The table lists the electron affinity, ionisation energy and band gap of 9 films that contain nitrogen, calculated with HSE06 in the unnamed code. Before these calculations, the crystal structures were relaxed with PBE.

\begin{tabular}{lrrrrr}
\hline
crystal & crystal structure & film & electron affinity (eV) & ionisation energy (eV) & band gap (eV) \\
\hline
GaIn3N4(010) & Cm & 8.7 Å & 4.5 & 5.93 & 1.4 \\
Al5P3N2(11-20) & R3m & 7.2 Å & 3.6 & 5.93 & 2.3 \\
InN(10-10) & wurtzite & 9.3 Å & 4.7 & 5.63 & 1.0 \\
Sc3GaN4(100) & I4/mmm & 11.2 Å & 2.4 & 4.40 & 2.0 \\
YSc4N5(100) & C2/m & 18.8 Å & 3.1 & 4.28 & 1.1 \\
YScInN3(010) & Imm2 & 4.7 Å & 2.0 & 4.26 & 2.2 \\
ScInN2(110) & P4/mmm & 9.2 Å & 3.4 & 4.23 & 0.8 \\
Y3In2N5(11-20) & R-3m & 5.2 Å & 3.0 & 3.80 & 0.8 \\
Ba3SbN(11-20) & P6\_3/mmc & 15.2 Å & 1.7 & 2.32 & 0.6 \\
\hline
\end{tabular}

At 2.3 eV, the band gap of Al5P3N2(11-20) is the largest. At 0.6 eV, that of Ba3SbN(11-20) is the smallest. Crystals with a larger band gap mostly have a higher ionisation energy. YScInN3(010) and InN(10-10) go against it. Although the band gap of YScInN3(010) (2.2 eV) is larger than that of InN(10-10) (1.0 eV), its ionisation energy (4.26 eV) is lower than the 5.63 eV of InN(10-10).